Calculated minimum optical phonon frequency and band gap of crystals of three elements

The table lists the minimum optical phonon frequency and band gap of 10 crystals of three elements. The values were calculated with r2SCAN+rVV10 in the unnamed plane-wave code.

```
crystal	structure	min. optical phonon at Γ (cm⁻¹)	band gap (eV)
MgTiO3	R3c	252.6	3.89
Ti2ZnSn	Pmmm	116.7	0.00
Ge3PbO8	Cmmm	96.4	1.11
Ti2CdPb	Pmmm	72.0	0.00
SnSb2Te4	R-3m	33.4	0.39
Pb3SeS2	Immm	26.5	0.56
Pb2Bi2Te5	P-3m1	23.4	0.00
NbW3Se8	P-6m2	14.7	0.00
SnAsBr	P3m1	-27.8	0.51
Lu2Pb2O7	C2/m	-137.7	1.56
```

The table holds 3 crystals that contain oxygen. The mean band gap is 2.19 eV for these and 0.21 eV for the rest. The band gap does not follow the minimum optical phonon frequency in any clear way here.

The table lists imaginary phonon frequencies as negative numbers. A structure with such a frequency is not stable in the form shown.